### Calculated minimum optical phonon frequency, volume per atom and density for crystals of two elements

The table gives calculated values of the minimum optical phonon frequency, volume per atom and density for 12 crystals of two elements. The calculations were done in UPET 0.3.1 with PET-MAD-S 1.6. The mean atomic mass does not come from the calculations, since it is fixed by the chemical formula.

```
crystal    structure  min. optical phonon at Γ (cm⁻¹)  mean atomic mass (u)  volume per atom (Å³)  density (g/cm³)
MgTe          P6_3mc                            32.34                    76                  33.8              3.7
NaAs          P4/mmm                           137.95                    49                  20.0              4.1
Sc2Ga       P6_3/mmc                           114.31                    53                  20.3              4.3
NaSb          P4/mmm                           119.51                    72                  25.7              4.7
SiGe5           P3m1                            56.73                    65                  22.4              4.8
HgS2            Pa-3                            14.38                    88                  22.5              6.5
In7Sb          P-6m2                           −36.17                   116                  26.6              7.2
Ti3Mo5          C2/m                           131.07                    78                  15.9              8.2
AuSb2       fluorite                            81.13                   147                  26.5              9.2
HfO2        fluorite                           227.19                    70                  10.8             10.8
ZrTa2         I4/mmm                           121.96                   151                  19.8             12.6
HfTa2    cubic Laves                            95.83                   180                  20.3             14.8
```

The highest minimum optical phonon frequency is found for HfO2 and the lowest for In7Sb, with values of 227.19 cm⁻¹ and −36.17 cm⁻¹. On the whole, the minimum optical phonon frequency tends to be lower where the volume per atom is larger. NaSb departs from this tendency: its volume per atom is larger than that of SiGe5 (25.7 Å³ against 22.4 Å³), yet its minimum optical phonon frequency is higher (119.51 cm⁻¹ against 56.73 cm⁻¹). In7Sb and AuSb2 have nearly the same volume per atom (26.6 Å³ and 26.5 Å³), but their minimum optical phonon frequency is clearly different, −36.17 cm⁻¹ for In7Sb and 81.13 cm⁻¹ for AuSb2. A negative entry in the phonon table should be read as an imaginary frequency. Its presence tells us that this form of the structure is not stable.